Using PBE in VASP 6.6.1, we calculated the change in volume per atom and maximum gap near the Fermi level of 7 point defects in crystals that contain carbon, which the table below summarizes.

| crystal | crystal structure | defect | change in volume (%) | max. gap near the Fermi level (eV) |
|---|---|---|---|---|
| Si3C5 | P-43m | B-doped, cell of 32 atoms | -2.5 | 1.38 |
| SiC | I-4m2 | 3.7% B, +1% biaxial strain in the (001) plane | -0.8 | 1.07 |
| Si4SnC5 | P3m1 | 5% B | 1.0 | 1.05 |
| Si7GeC8 | P3m1 | 4.76% Ga | 0.9 | 1.71 |
| HfSiC2 | R3m | Ga-doped, +2.25% biaxial strain in the (0001) plane, cell of 28 atoms | 0.0 | 1.38 |
| Si6SnC7 | R3m | 4.76% N | -0.4 | 0.32 |
| Si4PbC5 | R3m | N-doped, cell of 30 atoms | -0.3 | 0.60 |

Values of the maximum gap near the Fermi level lie between 0.32 eV, for Si6SnC7 with 4.76% N, and 1.71 eV, for Si7GeC8 with 4.76% Ga. Ordering the crystals by change in volume per atom does not produce a recognizable trend in the maximum gap near the Fermi level.